### Crystals of space group P2/m that contain oxygen, formation energy and volume per atom

The following 7 crystals of space group P2/m that contain oxygen are listed with their formation energy and volume per atom, as calculated in VASP with PBEsol.

| crystal | formation energy (eV/atom) | volume per atom (Å³) |
|---|---|---|
| Zr3SiO8 | −3.21 | 11.522 |
| Li2TiCoO4 | −2.19 | 8.546 |
| WGe4SnO8 | −1.39 | 13.574 |
| Co2CuPdO4 | −0.94 | 9.864 |
| Cu7AgO4 | −0.38 | 13.129 |
| InAg7O4 | −0.15 | 17.620 |
| AgAu7O4 | 0.07 | 17.061 |

Formation energy and volume per atom tend to rise together: where formation energy is higher, volume per atom is mostly larger. Compare Li2TiCoO4 and Zr3SiO8: formation energy −2.19 eV/atom against −3.21 eV/atom, volume per atom 8.546 Å³ against 11.522 Å³. Here the higher formation energy comes with a volume per atom that is smaller.